**Table of minimum direct gaps for crystals that contain oxygen**

Using VASP 6.6.1 with TPSS, we calculated the minimum direct gaps of 11 crystals that contain oxygen. The table summarises these values. All structures had first been relaxed with PBEsol, and the calculations were then done on those structures. We should keep in mind that the mean atomic mass comes from the formula alone, not from the calculations.

| crystal | structure | minimum direct gap (eV) | mean atomic mass (u) |
|---|---|---|---|
| CrW2MoO12 | Imm2 | 0.398 | 44.2 |
| Bi4NClO4 | C2/m | 0.667 | 94.9 |
| KCu3O2 | R-3m | 1.562 | 43.6 |
| MgZnO2 | R3m | 1.711 | 30.4 |
| SnO2 | P3_221 | 1.996 | 50.2 |
| Ba3ZrSn2O9 | P4/mmm | 2.055 | 59.0 |
| ZrHfTi2O8 | C2/m | 2.291 | 41.1 |
| Li8PbO6 | R-3 | 2.837 | 23.9 |
| Ge2SnO6 | C222 | 2.853 | 40.0 |
| ZrHf2SiO8 | I-4m2 | 4.406 | 50.4 |
| HfO2 | I4_1/amd | 4.852 | 70.2 |

The minimum direct gap does not follow the mean atomic mass in any clear way across this table. HfO2 has the largest minimum direct gap of the table, 4.852 eV. At the other end is CrW2MoO12, with 0.398 eV. SnO2 and ZrHf2SiO8 have nearly the same mean atomic mass (50.2 u and 50.4 u), yet their values of minimum direct gap differ clearly: 1.996 eV against 4.406 eV. The 3 crystals that contain hafnium have a mean minimum direct gap of 3.850 eV, while the others have a mean of 1.760 eV.